The band gaps of 17 crystals of space group I4/mmm are given below. These values come from calculations with HSE06@PBE in GPAW. The geometries used here come from an earlier relaxation with r2SCAN. The mean atomic masses require no calculation. They are taken from the formulas.

```
crystal	band gap (eV)	mean atomic mass (u)
Cs2GeSnBr2Cl4	1.1	75.88
Ca2ZnP2	1.1	41.50
Li3Sb	1.2	35.65
Cd4CCl4	1.4	67.05
Sr4Bi2O	1.5	112.06
Cs2SnPbBr2Cl4	1.6	89.33
Ca4Bi2O	1.6	84.90
Sr2ZnN2	1.7	53.73
Ca4As2O	2.1	46.59
Cs2Pb2Br5Cl	2.2	111.52
Cs2CdSnBr2Cl4	2.2	79.85
Nb2O5	2.9	37.97
K2HgO2	3.6	62.16
Cs2HgO2	3.6	99.68
K2CdCl4	4.5	47.49
Ba2SrHf4PbO12	5.3	73.77
Sr2HfO4	5.5	59.68
```

- The mean atomic mass hardly separates Ca4As2O from K2CdCl4: 46.59 u against 47.49 u. The band gap separates them clearly: 2.1 eV against 4.5 eV.
- Now we compare the mean atomic mass with the band gap. In this table, no clear relation between them can be seen.
- The mean band gap depends on the group. It is 3.3 eV for the 8 crystals that contain oxygen. It is 1.9 eV for those that do not.